A table of minimum direct gap, surface energy and mean nearest-neighbour distance for films that contain aluminium

Each row of the table is one of 9 films that contain aluminium. The minimum direct gap, surface energy and mean nearest-neighbour distance are given for each. The calculations used PBEsol and were run in the unnamed code.

| crystal | crystal structure | film | minimum direct gap (eV) | surface energy (J/m²) | mean nearest-neighbour distance (Å) |
|---|---|---|---|---|---|
| NbAlO4(010) | Pnc2 | 4.6 Å | 3.913 | 1.20 | 1.758 |
| AlP(11-20) | wurtzite | 9.7 Å | 1.831 | 0.91 | 2.336 |
| Al2In3As5(11-20) | R3m | 4.2 Å | 1.815 | 0.51 | 2.495 |
| AlGaInAs3(10-10) | P6_3mc | 3.5 Å | 1.503 | 0.50 | 2.441 |
| AlGa4InAs2P4(010) | Cm | 11.9 Å | 1.336 | 0.83 | 2.376 |
| AlAgS2(11-20) | P3m1 | 5.2 Å | 1.135 | 0.66 | 2.329 |
| ScAlN2(110) | P4/mmm | 4.3 Å | 1.087 | 1.23 | 2.039 |
| AlGaIn3As5(010) | Cm | 8.4 Å | 0.999 | 0.60 | 2.500 |
| Sc4AlN5(010) | Immm | 8.9 Å | 0.280 | 1.24 | 2.137 |

Now compare surface energy and mean nearest-neighbour distance. Crystals with a higher surface energy mostly have a smaller mean nearest-neighbour distance. This is a tendency, not a strict rule. Here is a case that breaks the rule. AlGaIn3As5(010) has a surface energy of 0.60 J/m², AlGaInAs3(10-10) one of 0.50 J/m². So the surface energy is higher for AlGaIn3As5(010). Its mean nearest-neighbour distance is 2.500 Å, though, and that is larger than 2.441 Å for AlGaInAs3(10-10). The mean surface energy is 0.61 J/m² for the 4 crystals that contain indium. It is 1.05 J/m² for the others in the table.